**Table of point defects in crystals that contain tin with outward shift of the neighbours and defect formation energy**

The numbers below are calculated, not measured: outward shift of the neighbours and defect formation energy for 13 point defects in crystals that contain tin, obtained with PET-OMat-S+D3(BJ) in UPET 0.3.1.

```
crystal,crystal structure,defect,mean outward shift of neighbours (Å),defect formation energy (eV)
SnSe2,–,"Sn vacancy, sheet, cell of 35 atoms",-0.288,2.46
SnO2,P4_2/mnm,"O vacancy, cell of 23 atoms",-0.078,1.55
ZnSnN2,R3m,"Zn-on-Sn antisite, cell of 28 atoms",-0.030,1.27
Sn2SeS3,P3m1,"Se-on-Sn antisite (next to 3 S and 3 Se), −1% biaxial strain in the (0001) plane, cell of 24 atoms",-0.029,1.71
SnSeS,P3m1,"S-on-Sn antisite, +0.8% biaxial strain in the (0001) plane, cell of 27 atoms",-0.027,2.25
Sn3Se4S2,P3m1,"Se vacancy (site 4 of 4), cell of 35 atoms",0.014,1.38
Zr2Hf2SnS10,P-3m1,"Zr-on-Hf antisite, cell of 45 atoms",0.018,0.11
Sn3SeS5,P3m1,"S vacancy (site 2 of 5), cell of 35 atoms",0.026,1.86
TiSn2Se6,P-3m1,"Sn-on-Ti antisite, cell of 36 atoms",0.128,2.10
HfSnS4,Imma,"S vacancy (next to 1 Hf and 2 Sn), cell of 23 atoms",0.129,1.66
HfZn2SnO6,R3,"Zn vacancy (site 2 of 2), cell of 39 atoms",0.158,5.31
SiSnC2,P3m1,"Sn-on-Si antisite (site 3 of 3), cell of 36 atoms",0.213,1.27
TiSnSeS3,P3m1,"S vacancy (site 2 of 3), cell of 23 atoms",0.322,2.92
```

Defect formation energy and outward shift of the neighbours don't seem to be connected in any obvious way here. Of all the entries, the Sn vacancy in SnSe2 has the smallest outward shift of the neighbours (-0.288 Å), while the S vacancy in TiSnSeS3 has the largest (0.322 Å). All defects here are neutral. Their energies refer to atoms exchanged with the pure elements.